Crystals that contain germanium and their calculated transverse speed of sound and volume per atom

The table below lists the transverse speed of sound and volume per atom of 9 crystals that contain germanium, all calculated with PET-MAD-S 1.6 in UPET.

```
crystal           transverse speed of sound (km/s)  volume per atom (Å³)
Mg4Si3GeN8 (P1)                              5.494                10.896
W2SiGe3 (Amm2)                               3.531                14.595
RuGe2 (I4/mcm)                               2.674                15.448
ZnGeCS (Pmm2)                                3.571                15.548
Li4La4SiGe5 (Cm)                             2.695                21.670
Si6Ge7Sn (R3m)                               3.175                22.369
SiGe4Sn2Pb (Pm)                              2.254                27.797
GeSnTeSe (R3m)                               1.774                28.474
Ge2SnPb (Pm)                                 1.850                30.456
```

There is a general tendency for the transverse speed of sound to be lower in crystals whose volume per atom is larger. This is not without exceptions. Si6Ge7Sn, whose volume per atom of 22.369 Å³ is larger than that of RuGe2 (15.448 Å³), has a transverse speed of sound of 3.175 km/s, which is higher than the 2.674 km/s of RuGe2. Among the 4 crystals that contain tin, the volume per atom averages 27.274 Å³, whereas the others give a mean of 15.631 Å³. Among the entries, Ge2SnPb has the largest volume per atom at 30.456 Å³, while Mg4Si3GeN8 has the smallest, at 10.896 Å³.